Listed are 13 crystals of space group Imm2 together with their density and volume per atom. The values were calculated in UPET with PET-OMat-S+D3(BJ). No calculation enters the mean atomic mass, which is determined by the formula of each crystal.

| crystal | density (g/cm³) | volume per atom (Å³) | mean atomic mass (u) |
|---|---|---|---|
| WMoTe2Se2 | 8.619 | 22.25 | 115.49 |
| CsRbSiI5Br | 4.542 | 39.03 | 106.76 |
| TaNbP2 | 8.968 | 15.54 | 83.95 |
| Sc2Al2GaSb5 | 4.390 | 31.11 | 82.24 |
| ZnCd2SeS2 | 4.947 | 24.24 | 72.22 |
| Si2Ge3Sn | 4.630 | 23.48 | 65.46 |
| CsRbAl2BrCl5 | 3.048 | 28.85 | 52.95 |
| BaCaZr2O6 | 5.401 | 14.01 | 45.59 |
| GdScAlN3 | 6.428 | 11.68 | 45.20 |
| AlB3As4 | 3.744 | 19.91 | 44.89 |
| LaScAl2O6 | 5.380 | 10.30 | 33.38 |
| AlB3P4 | 2.170 | 17.53 | 22.91 |
| Al2B3PN4 | 3.320 | 8.67 | 17.34 |

The volume per atom ranges from 8.67 Å³ for Al2B3PN4 to 39.03 Å³ for CsRbSiI5Br. Taken as a whole, the data suggest that a higher mean atomic mass is usually accompanied by a larger volume per atom. TaNbP2 and CsRbAl2BrCl5 illustrate that the relation is not strict: TaNbP2 has the higher mean atomic mass of the two (83.95 u against 52.95 u), yet the smaller volume per atom (15.54 Å³ against 28.85 Å³). For the subset of 3 crystals that contain phosphorus, the average volume per atom amounts to 13.91 Å³, whereas the other crystals give an average of 22.49 Å³.